### Crystals of space group P-4m2: calculated net spin moment per atom and lattice parameter c

For 6 crystals of space group P-4m2, the net spin moment per atom and lattice parameter c listed in the table are results of calculations carried out with SIESTA 5.4.2 at the optB88-vdW level.

```
crystal  net moment per atom (μB)  c (Å)
CdCoSe2                     0.734  5.087
ZnCoSe2                     0.663  5.463
Mn3SnO                      0.000  4.435
Mn3SnN                      0.000  3.913
CoCuSe2                     0.546  5.440
Mn3SnC                      0.000  3.912
```

For the 3 crystals that contain selenium, the mean net spin moment per atom comes to 0.648 μB, and for the remaining crystals to 0.000 μB. In most of these crystals a larger net spin moment per atom is matched by a larger lattice parameter c, although this holds as a tendency rather than a rule. One pair that goes against it is CdCoSe2 and ZnCoSe2. Although CdCoSe2 has the larger net spin moment per atom, 0.734 μB compared with 0.663 μB, its lattice parameter c of 5.087 Å is smaller than the 5.463 Å of ZnCoSe2.